Calculations with PBE in CP2K gave the densities of states near the Fermi level for 11 crystals that contain scandium, which are tabulated below. The geometries were taken from an earlier relaxation with PBEsol. The mean atomic mass in the table was obtained directly from the formula and not from the calculations.

| crystal | mean atomic mass (u) | DOS within 0.2 eV of the Fermi level (states/eV per atom) |
|---|---|---|
| Sc2AlRuO6 (P4/mmm) | 31.4 | 0.54 |
| Sc2CuSO3 (P-6m2) | 33.4 | 0.36 |
| Sc2AlP3 (P-6m2) | 35.0 | 0.18 |
| ScGe3B3 (R3m) | 42.2 | 0.48 |
| Sc5Nb (Pmm2) | 52.9 | 1.42 |
| Sc2TeSeO (R3m) | 62.5 | 0.17 |
| ScTaBO (P-6m2) | 63.2 | 0.23 |
| ScTaCO (P-6m2) | 63.5 | 0.14 |
| ScGa4Mo2 (I4/mmm) | 73.7 | 0.48 |
| Sc2Ta2Al3 (P6/mmm) | 76.1 | 0.58 |
| LuMgScGe2 (Cmmm) | 77.9 | 0.29 |

The values gave no indication of a clear link between the density of states near the Fermi level and the mean atomic mass. These results did not indicate whether all listed crystals are accessible in practice, and some of them have been described only on paper.